For 6 crystals that contain platinum, the volume per atom, density of states near the Fermi level, density and minimum optical phonon frequency listed in the table are results of calculations carried out with the unnamed code at the HSE06 level.

```
crystal             volume per atom (Å³)  DOS within 0.2 eV of the Fermi level (states/eV per atom)  density (g/cm³)  min. optical phonon at Γ (cm⁻¹)
PtAs (NiAs type)                   17.50                                                      0.392           12.812                               31
Pt3Rh (Cu3Au type)                 14.72                                                      1.365           19.405                              132
Au3Pt (Cu3Au type)                 16.91                                                      0.339           19.300                               92
Pd3Pt (Cu3Au type)                 14.91                                                      1.300           14.318                              135
BaPtSi3 (I4mm)                     19.45                                                      0.286            7.115                              120
PtRh3 (Cu3Au type)                 13.89                                                      0.994           15.056                              163
```

Of the crystals in the table, BaPtSi3 has the largest volume per atom, at 19.45 Å³, while PtRh3 has the smallest, at 13.89 Å³. On the whole, the volume per atom and the density of states near the Fermi level move in opposite directions: where the volume per atom is larger, the density of states near the Fermi level is usually lower. One departure from the trend concerns PtAs and Au3Pt. Although the volume per atom of PtAs is larger, at 17.50 Å³ compared with 16.91 Å³, its density of states near the Fermi level is higher, 0.392 states/eV per atom against 0.339 states/eV per atom.